Density and lattice parameter a across crystals of space group P3m1 that contain iodine

For 6 crystals of space group P3m1 that contain iodine the density and lattice parameter a were computed with PBEsol+D3(BJ), using GPAW, and the results are listed below. The mean atomic mass in the table is not a calculated result. It follows directly from the formula.

| crystal | density (g/cm³) | a (Å) | mean atomic mass (u) |
|---|---|---|---|
| Pb2SbI | 7.30 | 4.459 | 165.76 |
| Hg2PI | 7.73 | 4.303 | 139.76 |
| Ba2SbI | 4.52 | 4.974 | 130.83 |
| Ca2SbI | 3.80 | 4.570 | 82.20 |
| Cu2PI | 5.78 | 3.684 | 71.24 |
| Sn2SbI | 5.63 | 4.309 | 121.52 |

In most cases, a crystal whose density is higher has a lattice parameter a that is smaller. Pb2SbI goes against this. Its density is higher than that of Cu2PI (7.30 g/cm³ against 5.78 g/cm³), yet its lattice parameter a is larger (4.459 Å against 3.684 Å). Of all the entries, Ba2SbI comes out with the largest lattice parameter a (4.974 Å) and Cu2PI with the smallest (3.684 Å).